For 18 point defects in crystals that contain silicon, I calculated the substitution energy and distance to the site's neighbours with PET-OMAD-S in UPET. The results are in the table below.

| crystal | crystal structure | defect | substitution energy (eV) | mean distance to neighbours (Å) |
|---|---|---|---|---|
| Si5C | P3m1 | N-doped, cell of 24 atoms | −0.9 | 2.1496 |
| La3Si2 | P4/mbm | Ge-doped, cell of 30 atoms | −0.3 | 2.4728 |
| Si5Sn3 | P3m1 | P-doped, cell of 32 atoms | −0.1 | 2.5091 |
| Si9C | I-4m2 | P-doped, cell of 50 atoms | 0.1 | 2.3477 |
| Y5Si3 | P6_3/mcm | Hf-doped, cell of 32 atoms | 0.3 | 2.9345 |
| SiGe5 | R3 | As-doped, cell of 24 atoms | 0.4 | 2.5081 |
| Si6GeC5 | Cm | B-doped, cell of 24 atoms | 0.4 | 1.9729 |
| TiWSi4 | F222 | Zr-doped, cell of 36 atoms | 0.4 | 2.8353 |
| Hf3Rh3Si2Ge | P-6 | Ga-doped, cell of 27 atoms | 0.7 | 2.6190 |
| Si3Sn | P2_1/m | Bi-doped, cell of 32 atoms | 0.7 | 2.7261 |
| Si4Ge5Sn | R3m | B-doped, cell of 30 atoms | 0.8 | 2.1378 |
| NiSi2 | Immm | In-doped, +2% biaxial strain in the (110) plane, cell of 24 atoms | 0.8 | 2.4714 |
| Si4Ge3Sn | R3m | Mg-doped, cell of 32 atoms | 1.0 | 2.5333 |
| SiGe | R3m | Pb-doped, cell of 42 atoms | 1.2 | 2.6155 |
| ZrCuSiAs | P4/nmm | Ta-doped, cell of 32 atoms | 1.4 | 2.7046 |
| Si3C | R3m | P-doped, cell of 28 atoms | 1.5 | 2.0457 |
| GeSiC2 | R3m | In-doped, cell of 28 atoms | 2.1 | 2.1925 |
| SiGe4C5 | Cm | Bi-doped, cell of 30 atoms | 2.8 | 2.2718 |

At 2.9345 Å, the distance to the site's neighbours of Hf-doped Y5Si3 is the largest in the table. That of B-doped Si6GeC5, at 1.9729 Å, is the smallest. In this table, the substitution energy and the distance to the site's neighbours do not appear to be related in any clear way.

All defects considered here are neutral. Their energies are given for atoms exchanged with the pure elements.